The table below contains 13 crystals that contain indium. For each of them it gives the effective electron mass, band gap and effective hole mass, which were calculated with PBEsol using VASP 6.6.1.

```
crystal      structure  electron mass (mₑ)  band gap (eV)  hole mass (mₑ)
Al2GaIn4As7         C2               0.025           0.32            0.07
AlInHgTe4          I-4               0.096           0.94            0.19
AlGa2In3P6          C2               0.107           1.17            0.19
ScGaIn4N6           P3               0.150           0.86            0.45
InBN2              R3m               0.170           0.82            0.33
Y6ScInN8          R-3m               0.265           0.32            0.63
In2AgF3          P-3m1               0.304           0.34            0.45
GaInB2N4            Cm               0.311           1.91            0.69
KInS2            I-42d               0.315           1.91            0.72
NaInSe2           R-3m               0.336           1.01            0.58
Sc2AlGaInN5       Imm2               0.445           1.38            0.47
LaInTeSe           R3m               0.683           0.51            0.23
In3AsO6             R3               2.916           1.81            2.47
```

The effective electron mass and the effective hole mass tend to go together in this table: a larger effective electron mass usually comes with a larger effective hole mass. LaInTeSe and Y6ScInN8 go against this tendency. The effective electron mass of LaInTeSe (0.683 mₑ) is larger than that of Y6ScInN8 (0.265 mₑ), yet its effective hole mass (0.23 mₑ) is smaller than the effective hole mass of Y6ScInN8 (0.63 mₑ). Likewise, Sc2AlGaInN5 has a larger effective electron mass than GaInB2N4 (0.445 mₑ and 0.311 mₑ), yet the effective hole mass of Sc2AlGaInN5 (0.47 mₑ) is smaller than the effective hole mass of GaInB2N4 (0.69 mₑ). Of all crystals in the table, In3AsO6 has the largest effective electron mass (2.916 mₑ) and Al2GaIn4As7 the smallest (0.025 mₑ).